# Maximum zone-centre phonon frequency without LO shift and minimum optical phonon frequency for a set of crystals that contain bismuth

Using VASP 6.6.1 with PBE, we calculated the maximum zone-centre phonon frequency without LO shift and minimum optical phonon frequency of 11 crystals that contain bismuth. The results are tabulated here. The mean atomic mass is not a calculated result but follows from the formula.

| crystal | max. phonon at Γ, no LO shift (cm⁻¹) | mean atomic mass (u) | min. optical phonon at Γ (cm⁻¹) |
|---|---|---|---|
| Li6AgBiO6 (R-3m) | 579.3 | 32.46 | −59 |
| KTi2BiO6 (P4/mmm) | 711.8 | 43.98 | −179 |
| Ga2BiN3 (P3m1) | 586.2 | 65.07 | 30 |
| GaBiO3 (I4/mcm) | 670.5 | 65.34 | −191 |
| GaBiO3 (R-3c) | 642.5 | 65.34 | −145 |
| GaPb2BiO6 (Fm-3m) | 652.8 | 78.91 | −177 |
| Sr6BiPN2 (Fm-3m) | 389.2 | 79.37 | −44 |
| Li2AgBi (Cmcm) | 340.2 | 82.68 | 15 |
| LaBiS3 (P3m1) | 248.0 | 88.81 | 52 |
| YbMg2BiSb (P3m1) | 224.4 | 110.48 | 63 |
| BiSb3Te3Se3 (Cm) | 177.5 | 119.40 | 31 |

The data show a tendency for maximum zone-centre phonon frequency without LO shift to be lower where minimum optical phonon frequency is higher. For Ga2BiN3 and Sr6BiPN2, the trend is reversed: 30 cm⁻¹ against −44 cm⁻¹ in minimum optical phonon frequency, but 586.2 cm⁻¹ against 389.2 cm⁻¹ in maximum zone-centre phonon frequency without LO shift, so the maximum zone-centre phonon frequency without LO shift of Ga2BiN3 is higher. The highest minimum optical phonon frequency in the table belongs to YbMg2BiSb (63 cm⁻¹), the lowest to GaBiO3 (I4/mcm) (−191 cm⁻¹). On average, minimum optical phonon frequency is −150 cm⁻¹ for the 5 crystals that contain oxygen and 24 cm⁻¹ for the rest.

Any negative frequency in this table represents an imaginary phonon mode. Such modes indicate that the structure is unstable in its present form.